We calculate the minimum direct gap and mean nearest-neighbour distance of 19 crystals that contain boron with r2SCAN, running VASP, and collect the results in this table. The mean atomic mass column needs only the formula of each crystal, not a calculation.

```json
[
  {"crystal": "NaBF4", "structure": "Cmcm", "minimum direct gap (eV)": 9.5, "mean atomic mass (u)": 18.30, "mean nearest-neighbour distance (Å)": 1.55},
  {"crystal": "CsBe2BO3F2", "structure": "R32", "minimum direct gap (eV)": 6.7, "mean atomic mass (u)": 27.53, "mean nearest-neighbour distance (Å)": 1.62},
  {"crystal": "BAsO4", "structure": "I-4", "minimum direct gap (eV)": 5.8, "mean atomic mass (u)": 24.95, "mean nearest-neighbour distance (Å)": 1.51},
  {"crystal": "Na3Ta2NbB2O12", "structure": "Amm2", "minimum direct gap (eV)": 2.8, "mean atomic mass (u)": 36.87, "mean nearest-neighbour distance (Å)": 1.82},
  {"crystal": "GaB2N3", "structure": "P3m1", "minimum direct gap (eV)": 2.7, "mean atomic mass (u)": 22.23, "mean nearest-neighbour distance (Å)": 1.59},
  {"crystal": "Al2InBN4", "structure": "Cm", "minimum direct gap (eV)": 2.5, "mean atomic mass (u)": 29.45, "mean nearest-neighbour distance (Å)": 1.77},
  {"crystal": "BPSe4", "structure": "I-4", "minimum direct gap (eV)": 1.9, "mean atomic mass (u)": 59.61, "mean nearest-neighbour distance (Å)": 2.09},
  {"crystal": "B4PN3", "structure": "Pm", "minimum direct gap (eV)": 1.9, "mean atomic mass (u)": 14.53, "mean nearest-neighbour distance (Å)": 1.63},
  {"crystal": "AlB3PN3", "structure": "Cm", "minimum direct gap (eV)": 1.3, "mean atomic mass (u)": 16.55, "mean nearest-neighbour distance (Å)": 1.57},
  {"crystal": "AlB3As4", "structure": "P-43m", "minimum direct gap (eV)": 1.1, "mean atomic mass (u)": 44.89, "mean nearest-neighbour distance (Å)": 2.16},
  {"crystal": "AlB3P2N2", "structure": "Cm", "minimum direct gap (eV)": 1.1, "mean atomic mass (u)": 18.67, "mean nearest-neighbour distance (Å)": 1.75},
  {"crystal": "B3PN2", "structure": "Imm2", "minimum direct gap (eV)": 1.0, "mean atomic mass (u)": 15.24, "mean nearest-neighbour distance (Å)": 1.64},
  {"crystal": "YScB2N4", "structure": "Cm", "minimum direct gap (eV)": 1.0, "mean atomic mass (u)": 26.44, "mean nearest-neighbour distance (Å)": 1.66},
  {"crystal": "ScGaBN3", "structure": "P-3m1", "minimum direct gap (eV)": 0.9, "mean atomic mass (u)": 27.92, "mean nearest-neighbour distance (Å)": 1.83},
  {"crystal": "Ga2BAsP2", "structure": "I-4m2", "minimum direct gap (eV)": 0.7, "mean atomic mass (u)": 47.85, "mean nearest-neighbour distance (Å)": 2.23},
  {"crystal": "GaIn4BP6", "structure": "Cm", "minimum direct gap (eV)": 0.7, "mean atomic mass (u)": 60.47, "mean nearest-neighbour distance (Å)": 2.34},
  {"crystal": "GaInBP3", "structure": "Imm2", "minimum direct gap (eV)": 0.7, "mean atomic mass (u)": 48.05, "mean nearest-neighbour distance (Å)": 2.24},
  {"crystal": "Ga2B3As5", "structure": "R3m", "minimum direct gap (eV)": 0.6, "mean atomic mass (u)": 54.65, "mean nearest-neighbour distance (Å)": 2.15},
  {"crystal": "GaInBAs3", "structure": "Imm2", "minimum direct gap (eV)": 0.3, "mean atomic mass (u)": 70.02, "mean nearest-neighbour distance (Å)": 2.34}
]
```

At 9.5 eV, the minimum direct gap of NaBF4 is the largest in the table. GaInBAs3 sits at the other end with 0.3 eV. The data show a tendency for the minimum direct gap to fall as the mean nearest-neighbour distance rises, so crystals with a larger mean nearest-neighbour distance mostly show a smaller minimum direct gap. Na3Ta2NbB2O12 breaks the pattern relative to AlB3PN3. Its mean nearest-neighbour distance is larger (1.82 Å against 1.57 Å), while its minimum direct gap is larger (2.8 eV against 1.3 eV). NaBF4 and AlB3PN3 have nearly the same mean nearest-neighbour distance (1.55 Å and 1.57 Å) but clearly different minimum direct gaps (9.5 eV and 1.3 eV). The 3 crystals that contain oxygen have a mean minimum direct gap of 5.1 eV. The others average 1.7 eV.